For this table we calculated the minimum direct gaps of 7 crystals that contain tellurium, using PBEsol+D3 as implemented in SIESTA. The geometries going into these calculations come from a prior relaxation with PBE+D3(BJ). Unlike the other columns, the mean atomic mass is worked out from the formula alone.

```
crystal    structure  mean atomic mass (u)  minimum direct gap (eV)
Ga8TeSe7        P3m1                    77                    0.536
In2Te5        Cmc2_1                   124                    0.781
GaIn3Te4        P3m1                   116                    0.153
BiSbTeSe2       R-3m                   123                    0.314
Ga2TeSe          R3m                    87                    0.284
GaTe           P-6m2                    99                    0.355
As2Te3          C2/m                   107                    0.442
```

At the upper end of the minimum direct gap range is In2Te5, with 0.781 eV. At the lower end is GaIn3Te4, with 0.153 eV. If you compare mean atomic mass with minimum direct gap row by row, no consistent trend shows up. In2Te5 and BiSbTeSe2 have nearly the same mean atomic mass (124 u and 123 u), but their minimum direct gaps clearly differ: 0.781 eV against 0.314 eV. Of the crystals in the table, 4 contain gallium. Their mean minimum direct gap is 0.332 eV, while the rest average 0.512 eV.